Calculated work function and density of states near the Fermi level of sheets that contain selenium

The calculations cover 11 sheets that contain selenium. They were run with PBE in CP2K. The table collects the resulting work function and density of states near the Fermi level. Before these calculations, all structures had been relaxed with PBE+D3(BJ).

| crystal | form | work function (eV) | DOS within 0.2 eV of the Fermi level (states/eV per atom) |
|---|---|---|---|
| NbSe2 | 4 layers | 5.567 | 0.870 |
| LuTaSe2S2 | 2 layers | 5.705 | 0.118 |
| NbMoSe4 | 3 layers | 5.542 | 0.594 |
| TaBiSe4 | single layer | 5.499 | 0.272 |
| TaSe2 | parallel, Se over Se | 5.410 | 0.796 |
| PtSe2 | 5 layers | 4.727 | 0.193 |
| TaMoSe4 | 2 layers | 5.422 | 0.581 |
| ReMoSe4 | 2 layers | 4.163 | 0.407 |
| HfSnSe4 | 3 layers | 5.946 | 0.231 |
| TaNbPdSe6 | 2 layers | 5.218 | 0.180 |
| TaWSe4 | single layer | 5.247 | 0.555 |

The work function is largest for HfSnSe4 (5.946 eV). It is smallest for ReMoSe4 (4.163 eV). For these crystals, the density of states near the Fermi level and the work function appear unrelated.